### Table: degree of spin polarisation near the Fermi level and density of states near the Fermi level, crystals that contain vanadium

Table of degree of spin polarisation near the Fermi level and density of states near the Fermi level, calculated with PBEsol in ABINIT, covering 14 crystals that contain vanadium. Mean atomic mass comes straight from the formula, not from the calculations.

```
crystal            mean atomic mass (u)  degree of spin polarisation (%)  DOS within 0.2 eV of the Fermi level (states/eV per atom)
Mg4VN4 (P-43m)                       23                             99.8                                                      0.327
VSnS4 (Cmmm)                         50                             64.5                                                      0.400
NbVO4 (I-4m2)                        35                             89.7                                                      0.573
VSiSnC (P3m1)                        52                             34.7                                                      0.580
VInO3 (R3c)                          43                             96.4                                                      0.606
Zr2VRu3Si3 (Amm2)                    69                             14.0                                                      0.629
MgVPBr (Pmm2)                        47                             93.5                                                      0.669
VGe2Sn (P-4m2)                       79                             78.7                                                      0.724
KLiVF6 (F-43m)                       23                            100.0                                                      0.786
KNaVF6 (F-43m)                       25                            100.0                                                      0.819
VBeFe2 (Heusler)                     43                             65.9                                                      0.819
VBiTe4 (C2/m)                       128                             42.2                                                      0.826
RbKVF6 (F-43m)                       32                            100.0                                                      0.840
HfVFe2 (Heusler)                     85                             60.7                                                      0.946
```

Most crystals with a higher mean atomic mass have a lower degree of spin polarisation near the Fermi level, but the trend is not strict. VGe2Sn goes against this: its mean atomic mass is higher than that of VSnS4 (79 u against 50 u), yet its degree of spin polarisation near the Fermi level of 78.7 % is higher than the 64.5 % of VSnS4. The same happens with VBiTe4 against Zr2VRu3Si3. VBiTe4 shows the higher mean atomic mass, 128 u to 69 u, while its degree of spin polarisation near the Fermi level of 42.2 % is higher than the 14.0 % of Zr2VRu3Si3. Split by whether they contain fluorine: 3 crystals do, with a mean degree of spin polarisation near the Fermi level of 100.0 %, and the rest average 67.3 %.